**Computed effective hole mass and mean nearest-neighbour distance for crystals of four elements**

I've put the effective hole mass and mean nearest-neighbour distance of 19 crystals of four elements into the table below. The figures come from HSE06 calculations run in VASP 6.6.1.

```
crystal      structure  hole mass (mₑ)  mean nearest-neighbour distance (Å)
ZrHf2TiO8         C2/m           2.059                               2.0077
MgNbVO6             Cm           2.016                               1.7965
TaNbIn2O8           P2           1.874                               1.9539
CuAgSb2S4       Pmn2_1           1.272                               2.3961
La2MgTiO6          R-3           1.046                               2.0467
Sc2AgAsSe2       I-4m2           0.987                               2.6042
Mg2AlCuSe4       I-42m           0.797                               2.4490
CuCSN              R3m           0.695                               1.4777
Zn2GaCuS4        I-42m           0.564                               2.3091
GaInCu2S4        I-42m           0.441                               2.3331
ScTaSn2O6        Fm-3m           0.395                               2.1619
ZnIn2Se3S           Cm           0.388                               2.4542
Ba2TaAsO6        Fm-3m           0.321                               2.1918
NbAu3Te3Se         R3m           0.316                               2.6097
ZnSiAsP     I2_12_12_1           0.279                               2.3189
CdCu2SiTe4        Ama2           0.257                               2.5889
Al3GaSb3P          R3m           0.195                               2.5160
ZnSnAsP            P-4           0.152                               2.4593
ZnSiBiSb    I2_12_12_1           0.061                               2.6296
```

The table suggests that the mean nearest-neighbour distance tends to be smaller in crystals whose effective hole mass is larger, at least as a rule. There are exceptions, such as Sc2AgAsSe2 compared with ZnSiAsP. The effective hole mass is larger for Sc2AgAsSe2, at 0.987 mₑ rather than 0.279 mₑ, and yet the mean nearest-neighbour distance is larger, at 2.6042 Å rather than 2.3189 Å. The mean nearest-neighbour distance is largest for ZnSiBiSb, at 2.6296 Å, and smallest for CuCSN, at 1.4777 Å.